**Crystals of space group Amm2: calculated net spin moments per atom**

The table lists the net spin moments per atom of 7 crystals of space group Amm2, as calculated at the SCAN level with VASP 6.6.1. Structural relaxation had been performed with PBE before the calculations reported here. The column for the mean atomic mass is given by the formula and does not depend on the calculations.

```
crystal,net moment per atom (μB),mean atomic mass (u)
LaLu2FeO6,0.5,64.1
Co3Ni5B4,0.4,42.8
MnCu7Bi4,0.3,111.3
MnCu7Sb4,0.3,82.2
Al5CoNi2PtRu,0.2,60.7
Al5CoNi3Ru,0.2,47.1
MgCd2CuO4,0.1,47.1
```

No clear relation between the mean atomic mass and the net spin moment per atom is apparent in this table.

No conclusion on whether each of these crystals can be made is drawn from calculations of this kind. Some exist only on paper.